Computed distance to the site's neighbours, change in volume per atom and maximum gap near the Fermi level of germanium-doped crystals

This table covers 12 germanium-doped crystals. Their distance to the site's neighbours, change in volume per atom and maximum gap near the Fermi level were obtained from calculations with r2SCAN in the unnamed code.

| crystal | crystal structure | defect | mean distance to neighbours (Å) | change in volume (%) | max. gap near the Fermi level (eV) |
|---|---|---|---|---|---|
| Sc2AlGaN4 | I-4 | Ge-doped, cell of 32 atoms | 1.883 | 0.31 | 3.2 |
| AlSb | zinc blende | Ge-doped, cell of 54 atoms | 2.731 | 0.30 | 0.5 |
| AlCuS2 | I-42d | Ge-doped, cell of 32 atoms | 2.415 | 1.31 | 1.0 |
| AlGaInSb3 | Cm | Ge-doped, cell of 36 atoms | 2.546 | -1.22 | 0.7 |
| Ga2AsP | Cm | Ge-doped, +2% biaxial strain in the (010) plane, cell of 32 atoms | 2.481 | 0.29 | 0.9 |
| ZnSiP2 | I-42d | Ge-doped, cell of 32 atoms | 2.322 | 0.63 | 1.6 |
| Ga7InP8 | I-4m2 | Ge-doped, cell of 32 atoms | 2.432 | 0.79 | 1.4 |
| Al2O3 | C2/m | Ge-doped, cell of 60 atoms | 1.877 | 1.08 | 3.2 |
| AlN | wurtzite | Ge-doped, cell of 48 atoms | 2.269 | 3.81 | 2.6 |
| SiO2 | C2/c | Ge-doped, cell of 24 atoms | 1.727 | 2.09 | 5.9 |
| KInP2S7 | C2 | Ge-doped, cell of 33 atoms | 2.222 | 0.99 | 2.4 |
| B | R-3m | Ge-doped, cell of 48 atoms | 2.008 | 3.28 | 1.1 |

The maximum gap near the Fermi level ranges from 0.5 eV for Ge-doped AlSb to 5.9 eV for Ge-doped SiO2. Crystals with a larger distance to the site's neighbours generally have a smaller maximum gap near the Fermi level. Ge-doped ZnSiP2 has a larger distance to the site's neighbours than Ge-doped B (2.322 Å against 2.008 Å), yet its maximum gap near the Fermi level is larger, at 1.6 eV against 1.1 eV.